### Density, mean nearest-neighbour distance, longitudinal speed of sound and Young's modulus for a set of crystals of space group Pmc2_1

The values of density, mean nearest-neighbour distance, longitudinal speed of sound and Young's modulus below were calculated, not measured. They cover 19 crystals of space group Pmc2_1 and were obtained with MACE-MPA-0 in MACE 0.3.16.

| crystal | density (g/cm³) | mean nearest-neighbour distance (Å) | longitudinal speed of sound (km/s) | Young's modulus (GPa) |
|---|---|---|---|---|
| HfMoO5 | 4.59 | 1.86 | 3.1 | 35.8 |
| TaInSeS | 7.32 | 2.64 | 3.2 | 54.4 |
| HfVO4 | 4.30 | 1.88 | 5.8 | 65.1 |
| CdCuGeO4 | 6.43 | 2.01 | 4.9 | 100.8 |
| Zn3WN4 | 7.01 | 1.89 | 4.6 | 102.2 |
| VIrSi2 | 9.42 | 2.35 | 4.9 | 103.5 |
| TaGaO4 | 6.89 | 1.97 | 4.5 | 110.9 |
| ScNbP2 | 5.26 | 2.56 | 6.4 | 147.8 |
| ScTaGa2Pt2 | 12.58 | 2.60 | 4.4 | 153.5 |
| BaSc2ZrO6 | 5.24 | 2.16 | 6.7 | 170.9 |
| PdPt3Si4 | 11.06 | 2.43 | 4.9 | 175.4 |
| ScNbO4 | 4.88 | 2.04 | 7.0 | 182.7 |
| CoPdSi2 | 7.01 | 2.30 | 6.0 | 184.8 |
| NiIrSi2 | 9.58 | 2.33 | 5.4 | 198.7 |
| Ta2NbC3 | 11.05 | 2.18 | 5.9 | 227.4 |
| TiTaSi2 | 7.90 | 2.48 | 6.1 | 238.1 |
| Ru2SiGe | 8.71 | 2.48 | 6.2 | 272.4 |
| FeMoB2 | 7.76 | 1.98 | 7.4 | 336.9 |
| MnFeB2 | 6.99 | 1.94 | 7.7 | 378.9 |

As a tendency, a higher Young's modulus goes with a higher longitudinal speed of sound. One exception involves ScTaGa2Pt2 and HfVO4. Of the two, ScTaGa2Pt2 has the higher Young's modulus, 153.5 GPa to 65.1 GPa. Its longitudinal speed of sound, at 4.4 km/s, is lower than the 5.8 km/s of HfVO4. NiIrSi2 likewise runs against the tendency when compared with ScNbP2. The Young's modulus of NiIrSi2 is 198.7 GPa, which is higher than the 147.8 GPa of ScNbP2. Its longitudinal speed of sound, however, is 5.4 km/s and thus lower than 6.4 km/s.